**Results for point defects in crystals that contain titanium: distance to the site's neighbours, density of states near the Fermi level and change in volume per atom**

We calculated the distance to the site's neighbours, density of states near the Fermi level and change in volume per atom of 17 point defects in crystals that contain titanium with PBEsol in the unnamed code and give the results in the table.

```
crystal	crystal structure	defect	mean distance to neighbours (Å)	DOS within 0.4 eV of the Fermi level (states/eV per atom)	change in volume (%)
Ti8C5	R-3m	P-doped, cell of 26 atoms	2.307	0.5	4.282
Ti2CN	Pmmn	6.25% Pb	2.249	0.3	3.671
Ti2In5	P4/mbm	25% Zr	3.058	0.6	2.566
TiTaCN	R3m	Bi-doped, cell of 52 atoms	2.311	0.3	2.537
Na2TiCuS4	P-6m2	25% Cl	2.343	0.4	1.892
ZrTi3CrN5	I4mm	6.67% Sn	2.162	0.4	1.447
Ti3In	P6_3/mmc	Zr-doped, cell of 24 atoms	2.959	1.2	1.387
Ti3NiSi4	Pm	12.5% Ge	2.623	0.5	0.672
HfTiSi2	Pmn2_1	As-doped, cell of 32 atoms	2.647	0.4	0.342
Ti3MoSi4	Pmmm	Nb-doped, −1.5% biaxial strain in the (010) plane, cell of 32 atoms	2.758	0.6	0.266
Hf2Ti2NbN5	R3m	16.7% Zr	2.240	0.4	0.165
TiV3Al2C2	P3m1	Ga-doped, cell of 32 atoms	2.811	0.5	-0.118
ThTiB4	Cmmm	3.12% C	1.852	0.3	-0.661
HfTiIr2Si4	Pm	Co-doped, cell of 32 atoms	2.566	0.5	-0.690
Ti3CN2	Immm	Mn-doped, cell of 30 atoms	2.091	0.4	-0.985
TiC	rock salt	Mn-doped, cell of 32 atoms	2.107	0.2	-1.038
Ti2AlN	P6_3/mmc	Co-doped, cell of 32 atoms	2.856	0.5	-1.159
```

Crystals with a higher density of states near the Fermi level mostly have a larger distance to the site's neighbours as well, though not in every case. P-doped Ti8C5 and As-doped HfTiSi2 go the other way. Although the density of states near the Fermi level of P-doped Ti8C5 is higher (0.5 states/eV per atom versus 0.4 states/eV per atom), its distance to the site's neighbours of 2.307 Å is smaller than the 2.647 Å found for As-doped HfTiSi2. No crystal here has a distance to the site's neighbours above that of Ti2In5 with 25% Zr, which is 3.058 Å, and none has one below that of ThTiB4 with 3.12% C, which is 1.852 Å.